## A table of lattice parameter c, Debye temperature and band gap for crystals of space group I-4m2

Each row of the table is one of 6 crystals of space group I-4m2, and the columns give the lattice parameter c, Debye temperature and band gap. These numbers were not measured but calculated, with PW91 in SIESTA.

```
crystal       c (Å)  elastic Debye temperature (K)  band gap (eV)
Al3P2N      15.1889                         601.58          0.834
AlIn2SbP2   18.0902                         279.49          0.284
AlIn2SbAs2  18.5489                         244.58          0.000
ZnCd2Se3    18.2696                         199.47          0.693
Al3As2N     15.5212                         451.88          0.217
ZnCd2S3     17.4709                         252.32          1.342
```

- As a rule, crystals with a higher Debye temperature have a smaller lattice parameter c, though the rule does not hold in every case.
- We can see an exception when we compare AlIn2SbP2 with ZnCd2S3. AlIn2SbP2 has the higher Debye temperature (279.49 K against 252.32 K), and yet its lattice parameter c of 18.0902 Å is larger than the 17.4709 Å of ZnCd2S3.
- Among these crystals, the Debye temperature is highest for Al3P2N, where it reaches 601.58 K. It is lowest for ZnCd2Se3, at 199.47 K.